This section reports calculated density, transverse speed of sound and mean nearest-neighbour distance for 12 crystals of space group P4/mmm. All values were obtained with PBEsol as implemented in VASP.

```
crystal      density (g/cm³)  transverse speed of sound (km/s)  mean nearest-neighbour distance (Å)
HfTiC2                 9.314                              4.45                                2.230
TiTaB2                 8.959                              3.90                                2.262
BaTaNO2                8.806                              3.87                                2.216
ZrTaB2                 9.432                              3.74                                2.347
HfTaB2                12.483                              3.32                                2.331
MgTiPt2               12.616                              2.54                                2.726
Sc2CuAg                6.004                              2.45                                2.863
Na2BrF                 2.925                              2.32                                2.720
CdSnO2                 7.553                              2.20                                2.419
Ba2TeS                 4.852                              2.08                                3.336
Rb4KNaAu2O2            4.657                              1.58                                2.769
Hg4TeSe2S              9.862                              1.44                                2.726
```

Across the table, the mean nearest-neighbour distance tends to decrease as the transverse speed of sound increases, though not in every case. One departure from the trend concerns MgTiPt2 and CdSnO2. With a transverse speed of sound of 2.54 km/s, MgTiPt2 lies above CdSnO2 at 2.20 km/s, but its mean nearest-neighbour distance, 2.726 Å, is larger than that of CdSnO2, 2.419 Å. The tendency likewise fails for Sc2CuAg relative to Hg4TeSe2S. With values of 2.45 km/s and 1.44 km/s, the transverse speed of sound of Sc2CuAg is higher, whereas its mean nearest-neighbour distance (2.863 Å) is larger than that of Hg4TeSe2S (2.726 Å).